For 7 point defects in crystals that contain zinc, the table gives the maximum shift of a host atom, defect formation energy and gap between filled and empty levels calculated with PBEsol in GPAW 26.7.0.

| crystal | crystal structure | defect | max. shift of a host atom (Å) | defect formation energy (eV) | gap between filled and empty levels (eV) |
|---|---|---|---|---|---|
| ZnCd5Te6 | P31m | Zn-on-Cd antisite (site 2 of 2), cell of 36 atoms | 0.14 | 0.08 | 0.74 |
| ZnSe2 | Pa-3 | Se vacancy, cell of 23 atoms | 0.26 | 0.39 | 0.75 |
| Zn4TeSe2S | Pm | Te-on-Se antisite (site 1 of 2), cell of 32 atoms | 0.14 | 0.62 | 0.85 |
| ZnGeSeC | I2_12_12_1 | Cu interstitial, cell of 33 atoms | 0.13 | 1.78 | 0.00 |
| ZnSiN2 | R3m | N vacancy (next to 1 Si), cell of 27 atoms | 0.28 | 1.86 | 0.02 |
| MgZnCd2O4 | P3m1 | O vacancy (next to 4 Cd), cell of 31 atoms | 0.27 | 1.92 | 1.23 |
| Zn2Cd2SeS3 | P3m1 | Cd interstitial, cell of 33 atoms | 0.48 | 2.24 | 0.00 |

No clear relation between gap between filled and empty levels and defect formation energy can be seen in this table.